# Computed minimum optical phonon frequency, density and maximum zone-centre phonon frequency without LO shift of selected crystals of space group P-3m1

For 16 crystals of space group P-3m1, the minimum optical phonon frequency, density and maximum zone-centre phonon frequency without LO shift were calculated in VASP 6.6.1 with PBE+D3(BJ). The results are tabulated here.

| crystal | min. optical phonon at Γ (cm⁻¹) | density (g/cm³) | max. phonon at Γ, no LO shift (cm⁻¹) |
|---|---|---|---|
| HC | 1124 | 1.71 | 2912.7 |
| Al2SeS | 24 | 2.99 | 478.4 |
| CaMg2N2 | 191 | 3.00 | 502.5 |
| MgB2Br8 | −53 | 3.42 | 632.2 |
| TiS2 | 165 | 3.46 | 383.5 |
| GaInS2 | 22 | 4.33 | 323.4 |
| Ga2SeS | 24 | 4.53 | 335.9 |
| NbSnS4 | 34 | 4.63 | 376.8 |
| In2S3 | −90 | 4.81 | 290.8 |
| ZrRe2O8 | 43 | 5.34 | 963.5 |
| ZrHf2S6 | 23 | 5.47 | 348.9 |
| Zr3HfSe8 | 61 | 6.16 | 255.5 |
| ZrHfSe4 | 27 | 6.68 | 258.7 |
| SnBi2Sb2Te7 | 20 | 7.18 | 164.1 |
| ReTeS | 16 | 9.59 | 399.1 |
| ReTeSe | 20 | 10.18 | 243.6 |

In most cases, the density is lower where the maximum zone-centre phonon frequency without LO shift is higher. ReTeS has a higher maximum zone-centre phonon frequency without LO shift than In2S3 (399.1 cm⁻¹ against 290.8 cm⁻¹). Its density is nevertheless higher: 9.59 g/cm³ against 4.81 g/cm³. ReTeSe has the highest density in the table (10.18 g/cm³), and HC has the lowest density (1.71 g/cm³).

The table lists phonon frequencies, with imaginary ones written as negative numbers. A single imaginary frequency is enough to show that the structure is not stable in this form.